# The formation energy, elastic constant C11 and lattice parameter a of crystals with the rock-salt structure from calculation

The table below collects the formation energy, elastic constant C11 and lattice parameter a of 9 crystals with the rock-salt structure, all of which were calculated at the PET-OMAD-S level with UPET.

| crystal | formation energy (eV/atom) | C11 (GPa) | a (Å) |
|---|---|---|---|
| CsI | -1.67 | 22 | 7.6313 |
| CsBr | -1.89 | 29 | 7.1879 |
| CsCl | -2.01 | 33 | 6.8890 |
| KCl | -1.99 | 41 | 6.2422 |
| LaSe | -1.88 | 181 | 6.0201 |
| LaS | -2.07 | 200 | 5.8240 |
| CaS | -2.22 | 135 | 5.6331 |
| NaCl | -1.83 | 54 | 5.6107 |
| InP | -0.02 | 171 | 5.4615 |

The formation energy spans the range from -2.22 eV/atom for CaS to -0.02 eV/atom for InP. Within this table, the elastic constant C11 and the formation energy show no clear relation to each other. Descending a group in the series CsCl -2.01 eV/atom, CsBr -1.89 eV/atom, CsI -1.67 eV/atom, with all other elements fixed, one finds the formation energy increasing steadily.